## Table: density and volume per atom of crystals that contain selenium

For 11 crystals that contain selenium, we calculated the density and volume per atom with rev-vdW-DF2, using VASP. The results are collected in the following table. The mean atomic mass is taken from the formula of each crystal rather than from the calculations.

| crystal | structure | density (g/cm³) | mean atomic mass (u) | volume per atom (Å³) |
|---|---|---|---|---|
| TaWTe3Se | P3m1 | 9.15 | 137.76 | 25.000 |
| HfWSe4 | P3m1 | 8.27 | 113.04 | 22.686 |
| HfSeS | C2/m | 6.80 | 96.51 | 23.551 |
| HfTiSe4 | P2/m | 6.50 | 90.37 | 23.089 |
| MnFeSe2 | P-4m2 | 6.16 | 67.18 | 18.103 |
| Sn5TeSe8S | P3m1 | 5.79 | 92.33 | 26.473 |
| GeSnSe2 | Pmc2_1 | 5.71 | 87.32 | 25.404 |
| GaIn3Se4 | Pm | 5.31 | 91.26 | 28.534 |
| CdGeSe2 | R3m | 5.08 | 85.75 | 28.046 |
| In8Se5S3 | Cm | 5.06 | 88.10 | 28.896 |
| Ge2SeS | Cc | 4.76 | 64.07 | 22.362 |

- On the whole, a higher mean atomic mass tends to come with a higher density.
- This does not hold for GaIn3Se4 and MnFeSe2. The mean atomic mass of GaIn3Se4 is higher (91.26 u against 67.18 u), but its density of 5.31 g/cm³ is lower than the 6.16 g/cm³ of MnFeSe2.
- For GaIn3Se4 the atoms are heavier than for MnFeSe2, yet the density is lower. The volume per atom explains this: 28.534 Å³ for GaIn3Se4 against 18.103 Å³ for MnFeSe2. Density is mass over volume per atom, so the larger volume wins.
- TaWTe3Se has the highest density of all entries (9.15 g/cm³), while Ge2SeS has the lowest (4.76 g/cm³).